This entry covers 9 films with (100) faces. Their mean nearest-neighbour distance and surface energy come from PET-OMat-S calculations run in UPET 0.3.1.

```
crystal          crystal structure    film  mean nearest-neighbour distance (Å)  surface energy (J/m²)
TiVO4(100)                 P-42_1m   9.1 Å                                1.840                    0.7
YPt(100)                      Pnma  10.4 Å                                2.867                    1.1
Ti2Ag2SiGe(100)             Pmn2_1   3.8 Å                                2.601                    1.2
YMnSi(100)                  P4/nmm   3.9 Å                                2.554                    1.5
TiNb(100)                     Cmmm   4.8 Å                                2.719                    1.7
IrO2(100)                   rutile   9.0 Å                                1.970                    1.8
Fe2Ni(100)                    C2/m  12.3 Å                                2.477                    2.1
Nb7Ru(100)                  I4/mmm  11.4 Å                                2.760                    2.2
Ni4WMo(100)                   C2/m   3.8 Å                                2.563                    2.5
```

Sorting the crystals by surface energy does not bring any clear order into the mean nearest-neighbour distance. The largest mean nearest-neighbour distance belongs to YPt(100), and the smallest to TiVO4(100).